# Results of a calculation of maximum zone-centre phonon frequency without LO shift, formation energy and minimum optical phonon frequency for crystals of four elements

In a series of unnamed-code calculations with PBEsol, the maximum zone-centre phonon frequency without LO shift, formation energy and minimum optical phonon frequency were determined for 17 crystals of four elements, and the table summarizes the outcome.

| crystal | structure | max. phonon at Γ, no LO shift (cm⁻¹) | formation energy (eV/atom) | min. optical phonon at Γ (cm⁻¹) |
|---|---|---|---|---|
| MnAlFePt | F-43m | 321.30 | -0.41 | 188.87 |
| HfTi2MoN4 | Pmm2 | 694.01 | -1.49 | 181.51 |
| NbAlRhRu | P4mm | 347.52 | -0.62 | 134.42 |
| TaAlRhRu | P4mm | 339.96 | -0.66 | 127.96 |
| NbAl2SbO8 | Cm | 926.58 | -2.46 | 114.63 |
| Zr2HfCN2 | P-3m1 | 596.49 | -1.62 | 114.61 |
| YScInN3 | I4mm | 577.29 | -1.19 | 96.60 |
| ScGa2InO6 | P-3m1 | 666.68 | -2.28 | 95.48 |
| Zr2HfTaN4 | P-6m2 | 663.07 | -1.71 | 88.52 |
| CuGePS | R3m | 397.72 | -0.26 | 71.87 |
| Cu2ZnSnSe4 | I-4 | 221.84 | -0.37 | 58.89 |
| K2ZnCdAs2 | P-6m2 | 222.58 | -0.39 | 42.60 |
| Cu2AgAsSe4 | I-42m | 232.32 | -0.09 | 27.05 |
| Hg2GeSnAs4 | I-4 | 246.14 | 0.02 | 21.66 |
| ZrSn2Pb3O9 | Cm | 775.67 | -1.82 | -27.18 |
| LiTa2AgTe6 | C2/m | 445.54 | -0.36 | -45.12 |
| Ti8Mo4CN3 | P-3m1 | 653.89 | -0.81 | -76.85 |

The formation energy spans a range from -2.46 eV/atom for NbAl2SbO8 up to 0.02 eV/atom for Hg2GeSnAs4. Crystals with a higher formation energy tend to have a lower maximum zone-centre phonon frequency without LO shift, although the trend is not strict. One pair that departs from this trend is CuGePS and MnAlFePt. Although the formation energy of CuGePS is higher (-0.26 eV/atom compared with -0.41 eV/atom), its maximum zone-centre phonon frequency without LO shift of 397.72 cm⁻¹ is higher than the 321.30 cm⁻¹ found for MnAlFePt. In the results for Hg2GeSnAs4 and Cu2ZnSnSe4, the expected ordering is broken once more, as the maximum zone-centre phonon frequency without LO shift of Hg2GeSnAs4, 246.14 cm⁻¹, is higher than the 221.84 cm⁻¹ of Cu2ZnSnSe4, even though Hg2GeSnAs4 has the higher formation energy, with 0.02 eV/atom compared with -0.37 eV/atom. The 3 crystals that contain oxygen have a mean formation energy of -2.19 eV/atom, while the remaining crystals average -0.71 eV/atom. The table below gives the computed phonon frequencies. By convention, an imaginary frequency is entered as a negative number, and its appearance shows that the structure is not stable in this form.